Minimum direct gap and minimum optical phonon frequency, crystals that contain oxygen

Listed below are 8 crystals that contain oxygen. Their minimum direct gap and minimum optical phonon frequency were calculated in the unnamed code with PBEsol. The mean atomic mass is not a calculated result. It follows from the formula.

| crystal | structure | minimum direct gap (eV) | min. optical phonon at Γ (cm⁻¹) | mean atomic mass (u) |
|---|---|---|---|---|
| BaMg3Nb2Al2O12 | I4mm | 0.98 | -176 | 32 |
| Lu2Pb2O7 | C2/m | 1.12 | -144 | 80 |
| WMoO6 | P4/mmm | 0.21 | -395 | 47 |
| Al2O3 | P-4m2 | 0.32 | -258 | 20 |
| LaLuAl2O6 | I-42m | 3.80 | -151 | 46 |
| Ba2ZrGeO6 | P4/mmm | 2.06 | -143 | 53 |
| MgPbO3 | R3c | 1.04 | 129 | 56 |
| La2MgHfO6 | R-3 | 4.43 | -60 | 58 |

On the whole, the higher the minimum optical phonon frequency, the larger the minimum direct gap. An exception is MgPbO3: its minimum optical phonon frequency is higher than that of LaLuAl2O6 (129 cm⁻¹ against -151 cm⁻¹), yet its minimum direct gap is smaller (1.04 eV against 3.80 eV). MgPbO3 has the highest minimum optical phonon frequency (129 cm⁻¹), and WMoO6 has the lowest minimum optical phonon frequency (-395 cm⁻¹). Any negative frequency in the table represents an imaginary phonon mode, meaning that the structure cannot be stable in this form.